The band gap and volume per atom of crystals of space group P4/mmm that contain oxygen

Using r2SCAN in VASP, we obtain the band gap and volume per atom of 11 crystals of space group P4/mmm that contain oxygen. The table below lists the results.

```
crystal       band gap (eV)  volume per atom (Å³)
BaAl2PbO6             0.000                  11.2
Ba4SrSn5O15           1.597                  14.0
Ba2LaNbCu2O8          0.000                  13.6
Sr3Zr2HfO9            3.954                  14.1
Sr2TaInO6             1.040                  13.8
Sr2NbInO6             0.455                  13.8
BaNb2PbO6             0.000                  13.6
Hf3SnPb2O9            2.577                  13.9
BaMgO2                0.719                  16.7
Sr2VInO6              0.000                  12.9
IrWO6                 0.000                  13.5
```

Where the volume per atom is larger, the band gap is mostly larger too. An exception is BaMgO2: its volume per atom of 16.7 Å³ is larger than that of Hf3SnPb2O9 (13.9 Å³), while its band gap of 0.719 eV is smaller than that of Hf3SnPb2O9 (2.577 eV). Although Sr2NbInO6 and Hf3SnPb2O9 share almost the same volume per atom (13.8 Å³ and 13.9 Å³), their band gap is clearly different, 0.455 eV and 2.577 eV. The series Sr2VInO6 0.000 eV, Sr2NbInO6 0.455 eV, Sr2TaInO6 1.040 eV replaces one element by the next one down its group, and the band gap increases at every step.